Table of minimum direct gaps for crystals that contain sulfur

This table lists the minimum direct gaps of 8 crystals that contain sulfur, calculated with PBE in CP2K. The structures used here come from an earlier relaxation with PBEsol. Unlike the other columns, the mean atomic mass is simply worked out from each formula.

```
crystal,minimum direct gap (eV),mean atomic mass (u)
ZnHgSeS (R3m),0.267,94.3
BPS4 (I-4),2.390,28.3
Zn2TeS (R3m),0.336,72.6
Zr2HfTiS8 (Amm2),1.139,55.4
AlAuS3 (Cc),0.556,64.0
RbYS2 (R-3m),2.929,59.6
Bi2SO2 (I4/mmm),1.622,96.4
Sc2GeSnSb2S8 (C222),0.254,55.8
```

For this set, the minimum direct gap and the mean atomic mass look largely unrelated. At 2.929 eV, the minimum direct gap of RbYS2 is the largest minimum direct gap here. The smallest minimum direct gap is that of Sc2GeSnSb2S8, at 0.254 eV.